### Data brief on crystals that contain tungsten: mean nearest-neighbour distance and density

For 17 crystals that contain tungsten, I give the mean nearest-neighbour distance and density below. These are calculated values, obtained with PBE as implemented in CP2K. I took the mean atomic mass from the formula, not from the calculations.

| crystal | mean nearest-neighbour distance (Å) | mean atomic mass (u) | density (g/cm³) |
|---|---|---|---|
| WMoO6 (P4cc) | 1.82 | 47 | 5.588 |
| Mg2WMoO8 (C2) | 1.86 | 38 | 4.831 |
| WTeO6 (P2_1/c) | 1.91 | 51 | 6.566 |
| CsYWMoO8 (P3m1) | 1.95 | 52 | 3.877 |
| Cr2WB3 (C2/m) | 1.99 | 53 | 9.729 |
| Mg3WPb3Sb2O14 (P321) | 1.99 | 59 | 6.013 |
| Nb3WO8 (C2/m) | 2.01 | 49 | 6.929 |
| Ta5WC2N4 (Cm) | 2.08 | 97 | 14.059 |
| HfTa2W3C6 (Pm) | 2.18 | 97 | 14.743 |
| WSe3 (P4/nmm) | 2.36 | 105 | 4.633 |
| TaW3Si3Ge (Pmm2) | 2.63 | 111 | 12.025 |
| TaW3 (Ama2) | 2.63 | 183 | 18.161 |
| WPb3S6 (Fm-3m) | 2.64 | 100 | 6.281 |
| Ta3V8W (R3m) | 2.65 | 95 | 10.496 |
| NbWSi2Ge2 (Amm2) | 2.69 | 80 | 8.719 |
| NbW2Mo (P2/m) | 2.76 | 139 | 14.034 |
| WTe2 (Pa-3) | 2.77 | 146 | 9.584 |

The largest mean nearest-neighbour distance in the table belongs to WTe2, at 2.77 Å, and the smallest to WMoO6, at 1.82 Å. As a rule, the mean nearest-neighbour distance is larger where the mean atomic mass is higher, with some exceptions. I note an exception in WSe3 and NbWSi2Ge2. The mean atomic mass is 105 u for WSe3 and 80 u for NbWSi2Ge2, and the mean nearest-neighbour distance is 2.36 Å and 2.69 Å, so the mean nearest-neighbour distance of WSe3 is smaller.